### Crystals of space group Pm that contain molybdenum and their density, formation energy and lattice parameter a

We calculated density, formation energy and lattice parameter a for 14 crystals of space group Pm that contain molybdenum with r2SCAN, using the unnamed plane-wave code, and put the results in the table below. The mean atomic mass is fixed by the formula alone and isn't an output of the calculations.

| crystal | mean atomic mass (u) | density (g/cm³) | formation energy (eV/atom) | a (Å) |
|---|---|---|---|---|
| Co3Ru3WMo | 94.97 | 12.44 | 0.0404 | 5.2621 |
| Co3Mo3Si2Sn2 | 75.82 | 8.28 | 0.0160 | 6.2639 |
| Co3Mo3Si2GeSn | 71.22 | 8.14 | -0.0103 | 5.9508 |
| TiCo3Ru3Mo | 77.98 | 10.24 | -0.0381 | 5.2403 |
| Co3Mo3Si2Ge2 | 66.61 | 7.95 | -0.0919 | 5.8597 |
| Nb2PtIrMo4 | 119.61 | 12.42 | -0.2349 | 5.0408 |
| W3Mo5N8 | 71.46 | 11.83 | -0.4142 | 4.9304 |
| TaNbMo2As8 | 88.76 | 8.39 | -0.4161 | 7.7728 |
| Zr4W3MoSi8 | 77.32 | 8.11 | -0.4212 | 6.7626 |
| Ta4NbMo3C6 | 84.04 | 11.71 | -0.4633 | 5.3799 |
| Ta2NbMoC3 | 83.83 | 11.51 | -0.5088 | 5.3885 |
| Ta4Nb3MoC6 | 83.61 | 11.38 | -0.6308 | 5.4089 |
| HfW2MoN4 | 87.27 | 13.78 | -0.7074 | 5.0392 |
| WMoSn2O10 | 48.37 | 5.06 | -1.7598 | 5.4436 |

Crystals with a higher density mostly have a smaller lattice parameter a. One exception is TaNbMo2As8 against WMoSn2O10: TaNbMo2As8 has the higher density (8.39 g/cm³ versus 5.06 g/cm³), but its lattice parameter a is larger, 7.7728 Å versus 5.4436 Å. Of the crystals listed, 4 contain silicon. Their lattice parameter a averages 6.2092 Å, against 5.4907 Å for the remaining ones.